Table: band gaps for crystals that contain silicon

In this table you will find 13 crystals that contain silicon. I computed their band gaps with HSE06, running VASP. The crystal structures had been relaxed beforehand with a different method, PBEsol. The mean atomic mass is taken from the formula, so it is not a calculated result like the rest of the table.

<table>
<tr><th>crystal</th><th>band gap (eV)</th><th>mean atomic mass (u)</th></tr>
<tr><td>CaSi2 (P4_132)</td><td>0.0</td><td>32.08</td></tr>
<tr><td>Si2SnN4 (P2_1/m)</td><td>3.7</td><td>32.99</td></tr>
<tr><td>SiGeAs2O (Cc)</td><td>1.4</td><td>53.31</td></tr>
<tr><td>BaAlSiH (P3m1)</td><td>1.2</td><td>48.35</td></tr>
<tr><td>ZnIn6SiN8 (Pm)</td><td>1.1</td><td>55.90</td></tr>
<tr><td>SiGeSn2O8 (I-4)</td><td>3.4</td><td>38.84</td></tr>
<tr><td>Mg4SiGe (P4/mmm)</td><td>0.4</td><td>32.99</td></tr>
<tr><td>Li4SiO4 (Cmcm)</td><td>7.3</td><td>13.32</td></tr>
<tr><td>SiGe2 (P3m1)</td><td>1.0</td><td>57.78</td></tr>
<tr><td>Mg4SiGe (R-3m)</td><td>0.5</td><td>32.99</td></tr>
<tr><td>Ti3SiO8 (R-3)</td><td>2.8</td><td>24.97</td></tr>
<tr><td>Mg2Si (antifluorite)</td><td>0.6</td><td>25.56</td></tr>
<tr><td>CoSi (P2_13)</td><td>0.0</td><td>43.51</td></tr>
</table>

The 4 crystals that contain oxygen have a mean band gap of 3.7 eV, the others one of 0.9 eV. Here mean atomic mass and band gap do not follow each other in any obvious way.

Keep in mind that some of these crystals exist only on paper, and calculations like these do not show which of them can be made.